Crystals that contain vanadium: volume per atom and maximum zone-centre phonon frequency without LO shift

The table below gives the volume per atom and maximum zone-centre phonon frequency without LO shift of 10 crystals that contain vanadium, as calculated with PBEsol in VASP 6.6.1.

```
crystal      structure  volume per atom (Å³)  max. phonon at Γ, no LO shift (cm⁻¹)
VMoC2            P-3m1                  9.71                                   691
VWC              I-4m2                 11.64                                   850
Sr2VReO6         Fm-3m                 11.73                                   760
VInO4         I4_1/amd                 12.24                                   908
V3Si             Pm-3n                 12.58                                   352
VWSi4             C2/m                 12.96                                   430
HfVSiC          P4/mmm                 13.85                                   542
VFeBi     half-Heusler                 16.75                                   255
Li2VCuS4         P-42m                 22.97                                   499
Na3VSe4          I-43m                 23.85                                   343
```

At the upper end of the range in volume per atom stands Na3VSe4, with 23.85 Å³. At the lower end stands VMoC2, with 9.71 Å³. Taken as a whole, the table shows a smaller volume per atom for crystals whose maximum zone-centre phonon frequency without LO shift is higher.

An exception is found in VInO4 and VMoC2. The maximum zone-centre phonon frequency without LO shift of VInO4 is higher (908 cm⁻¹ against 691 cm⁻¹), but its volume per atom, at 12.24 Å³, is larger than that of VMoC2, at 9.71 Å³. Averaged over the 3 crystals that contain carbon, the volume per atom amounts to 11.73 Å³. For the others, the average is 16.15 Å³.